The unnamed code was used with r2SCAN to calculate the maximum atomic spin moments of the 9 crystals that contain sulfur tabulated below. Structures were taken as relaxed with PBE+D3(BJ) prior to the calculations reported here. The mean atomic mass is not a calculated result. It follows directly from the chemical formula.

| crystal | structure | mean atomic mass (u) | max. spin moment of an atom (μB) |
|---|---|---|---|
| Cr2MoS6 | C2/m | 43.6 | 1.87 |
| VWS4 | P-6m2 | 60.5 | 0.85 |
| NbVSnS6 | Cm | 50.5 | 1.25 |
| VMoTeS3 | P3m1 | 61.8 | 0.84 |
| VSnS4 | P-3m1 | 49.6 | 1.18 |
| ZrVS4 | P-3m1 | 45.1 | 1.17 |
| VSeS | P-6m2 | 54.0 | 0.96 |
| VReS4 | P-3m1 | 60.9 | 0.73 |
| VSnS4 | P3m1 | 49.6 | 1.18 |

Cr2MoS6 has the largest maximum atomic spin moment of all entries, at 1.87 μB. At the other end is VReS4, with 0.73 μB. In most cases, the entries with a higher mean atomic mass are those with a smaller maximum atomic spin moment. One counter-example is NbVSnS6, whose mean atomic mass of 50.5 u is higher than the 45.1 u of ZrVS4. Even so, its maximum atomic spin moment is larger, at 1.25 μB compared with 1.17 μB.